For 17 crystals that contain phosphorus, the density of states near the Fermi level and formation energy were calculated with WC using SIESTA 5.4.2, and the results are collected in the table below.

| crystal | structure | DOS within 0.2 eV of the Fermi level (states/eV per atom) | formation energy (eV/atom) |
|---|---|---|---|
| AlGa3Bi3P | Cm | 0.081 | −0.006 |
| Ca2LaPC | P4mm | 0.126 | −0.500 |
| InP3 | R-3m | 0.130 | −0.111 |
| Ca2LaSiP | P4mm | 0.248 | −0.376 |
| LiCu4Bi2P | P4/mmm | 0.317 | 0.112 |
| Ca2LaGeP | P4mm | 0.325 | −0.484 |
| InSb2P3 | P-6m2 | 0.341 | 0.226 |
| GaSb2P3 | P-6m2 | 0.346 | 0.244 |
| Al3Sb2As4P | Imm2 | 0.348 | −0.031 |
| CuPTe2 | R-3m | 0.351 | 0.150 |
| K2Ta2P3Cl3 | Amm2 | 0.364 | −0.707 |
| Ta2Au2P3Cl3 | Amm2 | 0.414 | −0.484 |
| MoP | NiAs type | 0.433 | −0.686 |
| Ta2Cu2P3Cl3 | Amm2 | 0.438 | −0.524 |
| TlSb2P3 | P-6m2 | 0.554 | 0.322 |
| InP | I4/mcm | 0.560 | 0.207 |
| MoP | rock salt | 1.219 | −0.062 |

In this table, the formation energy and the density of states near the Fermi level show no clear relationship. The highest density of states near the Fermi level in the table belongs to MoP (rock salt), at 1.219 states/eV per atom, and the lowest to AlGa3Bi3P, at 0.081 states/eV per atom.